Table of density and volume per atom for crystals of four elements

We calculated the density and volume per atom of 14 crystals of four elements with PET-OMAD-S, using UPET. The results are listed below.

| crystal | structure | density (g/cm³) | volume per atom (Å³) |
|---|---|---|---|
| Ta2NbAsC2 | Pm | 10.79 | 14.21 |
| Sc2TiAgN4 | P-6m2 | 4.93 | 12.70 |
| AlIn3PN3 | P3m1 | 5.70 | 16.20 |
| ZrHf2Nb2N5 | I4mm | 10.52 | 11.12 |
| Ta2NbVC4 | Pmm2 | 10.95 | 10.50 |
| Zn3GaInO6 | R3m | 6.11 | 11.78 |
| AlGa2In3P6 | Cm | 4.24 | 22.75 |
| Al3In3AsP5 | Cm | 3.92 | 23.16 |
| HfTi3WC5 | R3m | 9.04 | 10.39 |
| YSc3Ga2N6 | Pmm2 | 5.53 | 11.20 |
| CsPbI2Br | Pmmm | 5.12 | 43.68 |
| TiVMoC2 | R3m | 6.67 | 10.89 |
| Li2Cu2TeSe | P4mm | 5.65 | 17.02 |
| ScAlInN3 | C2/c | 5.89 | 10.75 |

CsPbI2Br has the largest volume per atom in the table, 43.68 Å³, and HfTi3WC5 has the smallest volume per atom, 10.39 Å³. Compared pair by pair, the crystal whose density is higher usually has the smaller volume per atom. Ta2NbAsC2 and ScAlInN3 go against this tendency. Ta2NbAsC2 has the higher density (10.79 g/cm³ against 5.89 g/cm³), yet its volume per atom is larger: 14.21 Å³ against 10.75 Å³. Ta2NbAsC2 is denser than ScAlInN3 even though its atoms take up more room. The reason is the heavier atoms of Ta2NbAsC2, with a mean atomic mass of 92 u against 38 u.

These results say nothing about whether each crystal can actually be made, and some are known only from calculations.